### Results for crystals that contain indium: bulk modulus, density of states near the Fermi level and volume per atom

For 8 crystals that contain indium, the bulk modulus, density of states near the Fermi level and volume per atom were calculated with HSE06, using the unnamed code. The results are given in the table below.

| crystal | structure | bulk modulus (GPa) | DOS within 0.2 eV of the Fermi level (states/eV per atom) | volume per atom (Å³) |
|---|---|---|---|---|
| HfIn3N4 | Pm-3m | 185.6 | 0.24 | 12.7 |
| InMo3 | P4/mmm | 176.4 | 0.42 | 16.9 |
| In2Ni6C | Fm-3m | 168.4 | 0.45 | 11.8 |
| InCu7 | Fm-3m | 116.2 | 0.16 | 13.2 |
| InAg7 | Fm-3m | 87.4 | 0.16 | 18.2 |
| In2Pd | antifluorite | 85.7 | 0.33 | 21.9 |
| Y3Mg2In | P-3m1 | 50.8 | 0.64 | 27.0 |
| In4Bi3Sb | I4mm | 33.3 | 0.20 | 30.2 |

The volume per atom broadly runs against the bulk modulus: where the bulk modulus is higher, the volume per atom is mostly smaller. The tendency does not hold for every pair. For HfIn3N4, the bulk modulus is higher than for In2Ni6C (185.6 GPa and 168.4 GPa), but the volume per atom is larger (12.7 Å³ and 11.8 Å³). Among these crystals, the volume per atom of In4Bi3Sb is the largest, at 30.2 Å³. That of In2Ni6C is the smallest, at 11.8 Å³.